# Crystals of the NiAs type: density of states near the Fermi level and Fermi velocity

For this table we took 20 crystals of the NiAs type and ran r2SCAN calculations in VASP 6.6.1 to get their density of states near the Fermi level and Fermi velocity. The structures we used had already been relaxed with PBEsol, a different method from the one used here. The mean atomic mass column came from the formulas, not from the calculations.

| crystal | mean atomic mass (u) | DOS within 0.2 eV of the Fermi level (states/eV per atom) | mean Fermi velocity (×10⁵ m/s) |
|---|---|---|---|
| VN | 32.5 | 0.45 | 2.8 |
| CrN | 33.0 | 0.66 | 3.9 |
| MnN | 34.5 | 0.52 | 3.6 |
| TiS | 40.0 | 0.53 | 2.7 |
| CrP | 41.5 | 0.53 | 3.9 |
| MnP | 43.0 | 0.54 | 3.6 |
| CoCu | 61.2 | 0.53 | 5.3 |
| MnAs | 64.9 | 0.46 | 4.8 |
| SnC | 65.4 | 0.27 | 6.1 |
| CrSe | 65.5 | 0.46 | 3.8 |
| NiGe | 65.7 | 0.45 | 7.2 |
| SnS | 75.4 | 0.17 | 6.4 |
| CoSn | 88.8 | 0.82 | 3.7 |
| CrTe | 89.8 | 0.41 | 4.2 |
| GeSn | 95.7 | 0.47 | 10.4 |
| SnSe | 98.8 | 0.17 | 6.4 |
| PdSb | 114.1 | 0.41 | 8.7 |
| AgSb | 114.8 | 0.41 | 8.2 |
| CuPt | 129.3 | 0.38 | 8.1 |
| PtSb | 158.4 | 0.41 | 8.3 |

Crystals whose mean atomic mass was higher usually had a Fermi velocity that was higher as well, with some exceptions. One exception was CoSn against CoCu. CoSn had the higher mean atomic mass (88.8 u against 61.2 u), yet its Fermi velocity was lower, 3.7 ×10⁵ m/s against 5.3 ×10⁵ m/s. Likewise, when we put MnP next to CrN, MnP had the higher mean atomic mass at 43.0 u compared with 33.0 u, but for Fermi velocity it was the other way round from what the trend suggested, with 3.6 ×10⁵ m/s for MnP being lower than 3.9 ×10⁵ m/s for CrN. Averaged over the 3 crystals that contain antimony, the Fermi velocity came to 8.4 ×10⁵ m/s, and over the rest to 5.1 ×10⁵ m/s.